In this example, VASP 6.6.1 and PBEsol were used to calculate the mean nearest-neighbour distance, formation energy and density for 17 crystals of space group C2/m that contain nitrogen, and the results are collected in the table below. The mean atomic mass in the table is not a calculated result. It follows directly from the chemical formula.

```
crystal    mean nearest-neighbour distance (Å)  mean atomic mass (u)  formation energy (eV/atom)  density (g/cm³)
HfTaN2                                   2.227                    97                      -1.349            14.40
Ta2Mo2CN3                                2.153                    76                      -0.768            12.35
WMo2N3                                   2.157                    70                      -0.563            11.73
TaMo3N4                                  2.165                    66                      -0.770            10.88
Zr4Ta3N7                                 2.209                    72                      -1.591            10.66
TaMo5N6                                  2.156                    62                      -0.726            10.36
ZrHfCN                                   2.278                    74                      -1.530            10.19
TaNb5N6                                  2.157                    61                      -1.216             9.59
Zr8SiCN6                                 2.295                    53                      -1.436             6.93
V5SnN6                                   2.015                    38                      -0.726             6.89
Y2ScInN4                                 2.331                    49                      -1.388             6.23
Ti2VCN2                                  2.060                    31                      -1.420             5.62
Y2Sc2GaN5                                2.185                    41                      -1.521             5.53
Sc3InN4                                  2.221                    38                      -1.500             5.50
Sc4GaN5                                  2.197                    32                      -1.672             4.88
Mg2HgC3N6                                1.491                    31                      -0.304             4.33
ScB2N3                                   1.565                    18                      -1.070             3.41
```

Next, compare formation energy and mean nearest-neighbour distance. In this table, a higher formation energy usually goes along with a smaller mean nearest-neighbour distance. Exceptions do occur, such as Y2ScInN4 compared with Sc4GaN5. With -1.388 eV/atom against -1.672 eV/atom, Y2ScInN4 has the higher formation energy, but its mean nearest-neighbour distance (2.331 Å) is larger than that of Sc4GaN5 (2.197 Å). Splitting the table into two groups helps. Those that contain molybdenum, 4 crystals in all, average -0.707 eV/atom in formation energy, compared with -1.286 eV/atom for the rest. Looking down the column, Mg2HgC3N6 has the highest formation energy in the table (-0.304 eV/atom), while Sc4GaN5 has the lowest (-1.672 eV/atom).